# Calculated volume per atom and effective hole mass of crystals that contain thorium

For 7 crystals that contain thorium, we calculated the volume per atom and effective hole mass with r2SCAN as implemented in VASP 6.6.1.

| crystal | volume per atom (Å³) | hole mass (mₑ) |
|---|---|---|
| ThSiO4 (I4_1/amd) | 13.486 | 1.282 |
| ThPdSn (half-Heusler) | 25.990 | 0.267 |
| ThHfSi2O8 (I-4m2) | 12.067 | 1.229 |
| Th2SiGeO8 (I-4m2) | 13.956 | 1.435 |
| ThNiSn (half-Heusler) | 23.541 | 0.355 |
| ThTi2O6 (C2/m) | 12.935 | 1.296 |
| ThPtSn (half-Heusler) | 26.180 | 0.175 |

- The effective hole mass mostly decreases as the volume per atom increases, so a larger volume per atom usually means a smaller effective hole mass.
- A departure from this pattern appears for Th2SiGeO8 and ThHfSi2O8. The volume per atom is larger for Th2SiGeO8 (13.956 Å³) than for ThHfSi2O8 (12.067 Å³), yet the effective hole mass is larger for Th2SiGeO8 (1.435 mₑ) than for ThHfSi2O8 (1.229 mₑ).
- The series ThNiSn 0.355 mₑ, ThPdSn 0.267 mₑ, ThPtSn 0.175 mₑ replaces one element by the next one down its group. The effective hole mass falls with each replacement.
- A mean effective hole mass of 1.310 mₑ is found for the 4 crystals that contain oxygen, while the other crystals average 0.266 mₑ.
- Th2SiGeO8 shows the largest effective hole mass, 1.435 mₑ. At the other end, ThPtSn has the smallest effective hole mass, 0.175 mₑ.